## Calculated electron affinity, band gap and ionisation energy of films with (010) faces

The table lists the electron affinity, band gap and ionisation energy of 10 films with (010) faces, calculated with AM05 in SIESTA 5.4.2. The crystal structures were relaxed beforehand with PBE.

| crystal | crystal structure | film | electron affinity (eV) | band gap (eV) | ionisation energy (eV) |
|---|---|---|---|---|---|
| HfO2(010) | P2_1/c | 7.8 Å | 1.21 | 2.34 | 3.548 |
| Ba2LaNbO6(010) | C2/m | 6.1 Å | 1.50 | 2.80 | 4.299 |
| NaAlO2(010) | Pna2_1 | 10.6 Å | 2.44 | 3.08 | 5.519 |
| Li2PdO2(010) | Immm | 3.8 Å | 2.66 | 1.12 | 3.779 |
| GaInAsP(010) | Pmc2_1 | 14.3 Å | 3.91 | 0.84 | 4.742 |
| Al2GaAs2P(010) | Imm2 | 12.0 Å | 4.01 | 1.13 | 5.145 |
| Ga3AlAs4(010) | Cm | 10.2 Å | 4.02 | 0.89 | 4.909 |
| Ga2S3(010) | Cc | 13.1 Å | 4.09 | 1.77 | 5.857 |
| AlGaIn2N4(010) | Cm | 5.0 Å | 4.42 | 0.64 | 5.060 |
| AlGa4As5(010) | Cm | 6.1 Å | 4.61 | 0.37 | 4.983 |

The electron affinity is largest for AlGa4As5(010) and smallest for HfO2(010), with values of 4.61 eV and 1.21 eV. Sorting by band gap roughly reverses the order by electron affinity: a larger band gap mostly goes with a smaller electron affinity.

Ga2S3(010) and GaInAsP(010) break the pattern. Ga2S3(010) has the larger band gap, 1.77 eV to 0.84 eV, but its electron affinity is larger, 4.09 eV to 3.91 eV. The mean electron affinity is 1.95 eV for the 4 crystals that contain oxygen and 4.18 eV for all others.